Maximum shift of a host atom and outward shift of the neighbours of sulfur vacancies in crystals that contain sulfur

Calculated values of maximum shift of a host atom and outward shift of the neighbours are given for 10 sulfur vacancies in crystals that contain sulfur. All calculations were carried out in GPAW 26.7.0 at the PBE+D3(BJ) level.

| crystal | crystal structure | defect | max. shift of a host atom (Å) | mean outward shift of neighbours (Å) |
|---|---|---|---|---|
| W2TeS3 | P3m1 | S vacancy (site 3 of 3), cell of 23 atoms | 0.04 | -0.03 |
| TaWSe2S2 | P3m1 | S vacancy (next to 3 W), cell of 23 atoms | 0.04 | -0.04 |
| MoTeS | P-3m1 | S vacancy, −0.8% biaxial strain in the (0001) plane, cell of 23 atoms | 0.05 | -0.02 |
| W2SeS3 | P3m1 | S vacancy (site 1 of 3), cell of 23 atoms | 0.05 | -0.04 |
| PtS2 | CdI2 type | S vacancy, cell of 26 atoms | 0.07 | -0.01 |
| NbMoSe3S | P3m1 | S vacancy, cell of 23 atoms | 0.08 | -0.01 |
| In4Se3S | P3m1 | S vacancy, cell of 31 atoms | 0.24 | -0.24 |
| Nb2SeS3 | P3m1 | S vacancy (site 2 of 3), cell of 23 atoms | 0.32 | 0.17 |
| ZrHfS4 | P-3m1 | S vacancy (site 3 of 4), cell of 35 atoms | 0.33 | 0.31 |
| SnSeS | P3m1 | S vacancy (site 2 of 2), cell of 23 atoms | 0.70 | 0.02 |

- The outward shift of the neighbours ranges from -0.24 Å for the S vacancy in In4Se3S to 0.31 Å for the S vacancy in ZrHfS4.
- For most crystals in the table, a larger outward shift of the neighbours is accompanied by a larger maximum shift of a host atom.
- An exception to this tendency is the S vacancy in MoTeS: its outward shift of the neighbours is larger than that of the S vacancy in In4Se3S (-0.02 Å against -0.24 Å), yet its maximum shift of a host atom is smaller (0.05 Å against 0.24 Å).